**Calculated elastic constant C44 and Fermi velocity of crystals with the fcc structure**

We report the elastic constant C44 and Fermi velocity of 8 crystals with the fcc structure, calculated at the r2SCAN level with VASP.

```json
[
  {"crystal": "Ga", "C44 (GPa)": 4, "mean Fermi velocity (×10⁵ m/s)": 16.8},
  {"crystal": "Sn", "C44 (GPa)": 14, "mean Fermi velocity (×10⁵ m/s)": 15.7},
  {"crystal": "Pb", "C44 (GPa)": 18, "mean Fermi velocity (×10⁵ m/s)": 14.5},
  {"crystal": "Li", "C44 (GPa)": 11, "mean Fermi velocity (×10⁵ m/s)": 8.7},
  {"crystal": "Tc", "C44 (GPa)": 179, "mean Fermi velocity (×10⁵ m/s)": 7.1},
  {"crystal": "Pm", "C44 (GPa)": 27, "mean Fermi velocity (×10⁵ m/s)": 4.5},
  {"crystal": "Y", "C44 (GPa)": 27, "mean Fermi velocity (×10⁵ m/s)": 3.3},
  {"crystal": "Sc", "C44 (GPa)": 31, "mean Fermi velocity (×10⁵ m/s)": 2.8}
]
```

Crystals with a higher elastic constant C44 tend to have a lower Fermi velocity. For Tc and Y the pattern is reversed: Tc leads in elastic constant C44 (179 GPa against 27 GPa), yet its Fermi velocity is higher (7.1 ×10⁵ m/s against 3.3 ×10⁵ m/s).